### Band gaps of crystals of space group Pnma

This table lists the band gaps of 15 crystals of space group Pnma, calculated with HSE06 in VASP. The crystal structures were relaxed beforehand with PBE+D3(BJ). Mean atomic masses are derived from the formulas and do not depend on the calculations.

```
crystal,mean atomic mass (u),band gap (eV)
SbSeI,109,1.9
Sb2S3,68,1.7
BiSI,123,2.4
BiSBr,107,2.6
CuSbS2,62,1.5
Bi2Se3,131,1.4
Bi2S3,103,1.8
BiSCl,92,2.5
SbSI,94,2.2
Sb2Se3,96,1.2
BaCl2,69,6.4
P2Te3,89,0.4
YCuS2,54,2.0
As2Se3,77,1.0
CuBiS2,84,1.3
```

Within the table, the band gap is largest for BaCl2, at 6.4 eV, and smallest for P2Te3, at 0.4 eV. Within the present data, the mean atomic mass gives little indication of the band gap. Although their mean atomic mass is almost equal, 68 u for Sb2S3 and 69 u for BaCl2, the band gap differs markedly: 1.7 eV against 6.4 eV.